## Crystals that contain boron: linear thermal expansion coefficient at 300 K and band gap

For 9 crystals that contain boron, linear thermal expansion coefficient at 300 K and band gap were calculated with r2SCAN using VASP 6.6.1. The results are tabulated below.

| crystal | structure | linear thermal expansion at 300 K (×10⁻⁶/K) | band gap (eV) |
|---|---|---|---|
| ZrAl2B6 | R-3m | 9.85 | 0.000 |
| GaBN2 | P-4m2 | 3.70 | 3.609 |
| GaB3N4 | P-43m | 2.89 | 4.209 |
| ZrB2 | P6/mmm | 4.84 | 0.000 |
| B3SbAsP | Cm | 3.88 | 0.816 |
| Zr2AlB6 | R-3m | 6.57 | 0.000 |
| Ga3BN4 | P-43m | 3.78 | 2.923 |
| AlB2 | P6/mmm | 9.48 | 0.000 |
| BN | zinc blende | 1.65 | 4.977 |

In most cases, the linear thermal expansion coefficient at 300 K decreases as the band gap increases.